**Computed density of states near the Fermi level and Fermi velocity for crystals that contain lithium**

Using GPAW with PBE+D3, the density of states near the Fermi level and Fermi velocity were calculated for 6 crystals that contain lithium, and the results are collected below. The geometries were not optimised in these runs but taken from relaxations performed with PBEsol. Mean atomic mass is included as a quantity fixed by the formula, independent of the calculations.

```
crystal           mean atomic mass (u)  DOS within 0.2 eV of the Fermi level (states/eV per atom)  mean Fermi velocity (×10⁵ m/s)
LiPb (CsCl type)                107.07                                                        0.3                            14.0
LiInCuAu (F-43m)                 95.57                                                        0.3                            12.4
Li2AuSn (F-43m)                  82.39                                                        0.2                            11.1
LiCd (R-3m)                      59.67                                                        0.4                             9.8
Li3Cd (Fm-3m)                    33.31                                                        0.4                             8.1
LiCuO2 (P3m1)                    25.62                                                        1.1                             1.3
```

Every crystal holds the same position whether the table is ordered by mean atomic mass or by Fermi velocity. The Fermi velocity ranges from 1.3 ×10⁵ m/s for LiCuO2 to 14.0 ×10⁵ m/s for LiPb.